## Crystals of space group P6_3/mmc and their calculated density and volume per atom

We calculated the density and volume per atom of 13 crystals of space group P6_3/mmc using PBE as implemented in VASP, and the results are collected in the following table. The mean atomic mass given in the table follows from the composition alone and does not depend on the calculations.

| crystal | density (g/cm³) | volume per atom (Å³) | mean atomic mass (u) |
|---|---|---|---|
| Tl | 10.9 | 31.2 | 204.4 |
| BaCaP3 | 3.7 | 24.1 | 54.1 |
| AlTlP | 6.7 | 21.7 | 87.4 |
| PrBe3Si | 3.2 | 20.6 | 39.2 |
| Pt3Te | 16.9 | 17.5 | 178.2 |
| SiO | 2.2 | 16.6 | 22.0 |
| W3Cl | 15.2 | 16.1 | 146.7 |
| TaV3 | 9.2 | 15.1 | 83.4 |
| AuBiO3 | 10.2 | 14.7 | 90.8 |
| Fe3Co2 | 8.2 | 11.6 | 57.1 |
| AlNi3 | 7.4 | 11.3 | 50.8 |
| Ni2Cu | 8.9 | 11.2 | 60.3 |
| SmH3 | 6.1 | 10.4 | 38.3 |

Of all entries, Pt3Te shows the highest density, 16.9 g/cm³, and SiO the lowest, 2.2 g/cm³. Across the table, the density generally follows the mean atomic mass: where the mean atomic mass is higher, the density is usually higher too. For AlTlP and Fe3Co2 the tendency does not hold. With 87.4 u, the mean atomic mass of AlTlP is higher than the 57.1 u of Fe3Co2, yet its density, 6.7 g/cm³, is lower than 8.2 g/cm³. That AlTlP is less dense than Fe3Co2 even though its atoms are heavier is explained by the space they occupy, namely 21.7 Å³ per atom against 11.6 Å³ for Fe3Co2.